The following table gives calculated values of density, band gap and volume per atom for 12 crystals of space group I-42m. All calculations used HSE06 and were run in the unnamed plane-wave code.

```
crystal     density (g/cm³)  band gap (eV)  volume per atom (Å³)
CdAu2SnTe4            7.092           0.00                33.232
ZnCu2GeTe4            5.852           0.49                27.509
AlCu2AgTe4            5.757           0.00                27.845
Zn2GaCuTe4            5.674           1.68                28.332
In4GeSb2Se            5.482           0.22                32.349
Cu2HgGeS4             5.437           1.18                20.179
Ga4GeSb2Se            5.276           0.63                26.520
MgAg2SiSe4            4.777           1.78                25.375
Al4GeSb2Se            3.930           1.38                26.566
SrCu2SiS4             3.845           2.62                20.030
Mg2InCuS4             3.330           2.47                22.140
Mg2AlAgS4             2.933           3.52                22.055
```

As a rule, though not without exception, a crystal with a larger band gap has a lower density. The trend does not hold for every pair. Zn2GaCuTe4 has the larger band gap (1.68 eV against 0.63 eV), yet its density is higher than that of Ga4GeSb2Se (5.674 g/cm³ against 5.276 g/cm³). The series Al4GeSb2Se 3.930 g/cm³, Ga4GeSb2Se 5.276 g/cm³, In4GeSb2Se 5.482 g/cm³ varies only one element down a group of the periodic table. The density rises at every step. The highest density in the table belongs to CdAu2SnTe4, with 7.092 g/cm³. The lowest belongs to Mg2AlAgS4, with 2.933 g/cm³. The mean density is 6.094 g/cm³ over the 4 crystals that contain tellurium and 4.376 g/cm³ over the rest.

Whether every crystal in the list can be made is not decided by such calculations. Some of them are purely hypothetical.